### Point defects in crystals that contain tantalum and their calculated distance to the site's neighbours and change in volume per atom

The table lists the distance to the site's neighbours and change in volume per atom of 7 point defects in crystals that contain tantalum. All values were calculated with PET-OMat-S in UPET 0.3.1.

```
crystal      crystal structure                      defect  mean distance to neighbours (Å)  change in volume (%)
TaNbC2                   P-3m1  Mo-doped, cell of 32 atoms                             2.14                -0.637
TaNb3Sb2As2               Pmm2                     8.33% W                             2.74                -0.563
TaW2MoN4                  Amm2                     8.33% C                             2.20                 0.107
Ta2O5                     Cmmm                     3.33% N                             2.02                 0.169
LaTaO4                  Cmc2_1                     6.25% N                             2.04                 0.492
TaNbCN                     R3m  Zr-doped, cell of 28 atoms                             2.28                 0.670
TaAlCo2                Heusler  Cd-doped, cell of 32 atoms                             2.66                 1.155
```

Across the table, the distance to the site's neighbours is largest for TaNb3Sb2As2 with 8.33% W and smallest for Ta2O5 with 3.33% N. The two values are 2.74 Å and 2.02 Å. The table shows no clear relation between the distance to the site's neighbours and the change in volume per atom.